## Crystals that contain nickel, with calculated Young's modulus and elastic constant C33

The unnamed code was used to calculate the Young's modulus and elastic constant C33 of 10 crystals that contain nickel with PBEsol, and the results were entered in the table.

| crystal | Young's modulus (GPa) | C33 (GPa) |
|---|---|---|
| SrNiCl6 (R-3m) | 24.46 | 81 |
| In2Ni2SnSb (P-4m2) | 96.73 | 152 |
| In2Ni3Pd (P-6m2) | 120.78 | 233 |
| Zn2Ni2SbAs (P4mm) | 128.04 | 214 |
| Ni5CuSn6 (P-3m1) | 132.43 | 182 |
| CeNiAs (P6_3/mmc) | 139.79 | 158 |
| ZrAlNi2 (P6_3/mmc) | 177.88 | 253 |
| CoNi2Mo2Si4 (P3m1) | 178.17 | 293 |
| Fe5Ni4Pt (P4/mmm) | 277.37 | 321 |
| AlNiRuMo (P4mm) | 283.85 | 291 |

Crystals with a higher elastic constant C33 tended to have a higher Young's modulus as well. The tendency did not hold for In2Ni3Pd and CeNiAs. With a higher elastic constant C33 (233 GPa against 158 GPa), In2Ni3Pd nevertheless had the lower Young's modulus of the two (120.78 GPa against 139.79 GPa). The highest Young's modulus was calculated for AlNiRuMo, at 283.85 GPa, and the lowest Young's modulus for SrNiCl6, at 24.46 GPa. For CoNi2Mo2Si4 the elastic constant C33 came to 293 GPa and for AlNiRuMo to 291 GPa, almost the same, yet the Young's modulus was 178.17 GPa for CoNi2Mo2Si4 and 283.85 GPa for AlNiRuMo. Calculations of this kind did not show whether all of these crystals can be made, and some of them exist only on paper.